### Table of density of states near the Fermi level and density of states at the Fermi level for crystals of two elements

For 7 crystals of two elements, the table gives the density of states near the Fermi level and density of states at the Fermi level as calculated in VASP at the PBE level. Before the calculations, each structure was relaxed using PBEsol.

| crystal | structure | DOS within 0.2 eV of the Fermi level (states/eV per atom) | DOS at the Fermi level (states/eV per atom) |
|---|---|---|---|
| PdSi | Pnma | 0.24 | 0.2 |
| Ti2N | I4_1/amd | 0.43 | 0.4 |
| MnB | Pnma | 0.54 | 0.5 |
| SiC | rock salt | 0.14 | 0.2 |
| TiAg | P4/nmm | 0.47 | 0.6 |
| TiCu | P4/nmm | 0.60 | 0.6 |
| FeB | Pnma | 0.78 | 0.8 |

There is a tendency for the density of states near the Fermi level to be higher when the density of states at the Fermi level is higher. The tendency does not hold for TiAg and MnB. Although TiAg has a higher density of states at the Fermi level (0.6 states/eV per atom against 0.5 states/eV per atom), its density of states near the Fermi level of 0.47 states/eV per atom is lower than the 0.54 states/eV per atom of MnB.